Calculated density, minimum optical phonon frequency, formation energy and bulk modulus of crystals of space group C2/m

This table contains 11 crystals of space group C2/m. Their density, minimum optical phonon frequency, formation energy and bulk modulus were computed in UPET 0.3.1 with PET-OMAD-S.

\begin{tabular}{lrrrr}
\hline
crystal & density (g/cm³) & min. optical phonon at Γ (cm⁻¹) & formation energy (eV/atom) & bulk modulus (GPa) \\
\hline
Cu3Au4PdSn4 & 12.07 & 19 & -0.18 & 107.8 \\
Sn4Te2SeS & 6.27 & 24 & -0.36 & 48.6 \\
InCdS2Br & 5.18 & 39 & -0.69 & 38.6 \\
Hf2Ta3 & 15.71 & 48 & 0.09 & 130.0 \\
Au3Pd2Ir & 17.70 & 75 & 0.11 & 198.2 \\
ZrHfAu4 & 16.20 & 76 & -0.63 & 158.2 \\
W6C5 & 16.34 & 89 & 0.05 & 368.3 \\
LuScN2 & 8.64 & 125 & -1.84 & 185.3 \\
Sc5InN6 & 5.15 & 126 & -1.70 & 197.6 \\
Zr2Ti3N5 & 6.37 & 148 & -1.92 & 249.3 \\
Sc4AlN5 & 4.34 & 193 & -1.90 & 208.8 \\
\hline
\end{tabular}

The lowest bulk modulus was calculated for InCdS2Br and the highest for W6C5, with values of 38.6 GPa and 368.3 GPa respectively. A tendency is seen for the bulk modulus to rise with the minimum optical phonon frequency: a higher minimum optical phonon frequency mostly goes with a higher bulk modulus. Against the trend, a higher minimum optical phonon frequency is found for InCdS2Br than for Cu3Au4PdSn4 (39 cm⁻¹ and 19 cm⁻¹), whereas the bulk modulus of InCdS2Br is lower: 38.6 GPa, compared with 107.8 GPa. It is not shown by calculations of this kind whether all of these crystals can be made, and some of them exist only on paper.